The following table reports calculated values of the density, volume per atom, elastic constant C11 and band gap for 6 crystals that contain arsenic, obtained at the PBEsol+D3 level in GPAW 26.7.0.

| crystal | structure | density (g/cm³) | volume per atom (Å³) | C11 (GPa) | band gap (eV) |
|---|---|---|---|---|---|
| GaAs | zinc blende | 5.3 | 22.6 | 112.2 | 0.51 |
| Al3Sb2As | P3m1 | 4.2 | 26.6 | 107.5 | 0.49 |
| Ga3AsP2 | P3m1 | 4.5 | 21.0 | 156.2 | 1.22 |
| In2BiAs | P-4m2 | 6.7 | 31.9 | 74.9 | 0.00 |
| Al3AsP2 | P3m1 | 2.9 | 21.0 | 150.7 | 1.19 |
| CsNa2As | Heusler | 3.8 | 27.7 | 41.8 | 0.65 |

The data suggest that the elastic constant C11 is generally lower in crystals whose volume per atom is larger. One departure from the trend concerns In2BiAs and CsNa2As. Although the volume per atom of In2BiAs is larger, at 31.9 Å³ compared with 27.7 Å³, its elastic constant C11 is higher, 74.9 GPa against 41.8 GPa.